Here we list band gap and effective electron mass for 12 crystals that contain sulfur. The calculations used optB88-vdW and were run in VASP. The crystal structures were relaxed with PBEsol before these calculations.

| crystal | band gap (eV) | electron mass (mₑ) |
|---|---|---|
| MgCu2SnS4 (I-4) | 0.4 | 0.1 |
| Mg2Cd2SO3 (P4/mmm) | 0.3 | 0.2 |
| YCuSO (R3m) | 1.1 | 0.3 |
| TaCu3S4 (I-42m) | 0.6 | 0.5 |
| LiAgS2 (Pnnm) | 0.4 | 0.5 |
| NaNbS2 (P6_3/mmc) | 0.6 | 0.6 |
| TaCuS3 (Pnma) | 0.4 | 0.9 |
| Na4SiCS6 (C2) | 1.4 | 0.9 |
| BaSO3 (Pnma) | 4.7 | 1.0 |
| NbCu3S4 (P-43m) | 1.7 | 1.2 |
| TaCu3S4 (P-43m) | 1.9 | 1.2 |
| BaPbS2O6 (P2_1/m) | 3.7 | 1.3 |

Crystals with a larger band gap mostly have a larger effective electron mass as well. There are exceptions. YCuSO is an exception. Its band gap is larger than that of TaCuS3 (1.1 eV against 0.4 eV). Yet its effective electron mass is smaller: 0.3 mₑ against 0.9 mₑ.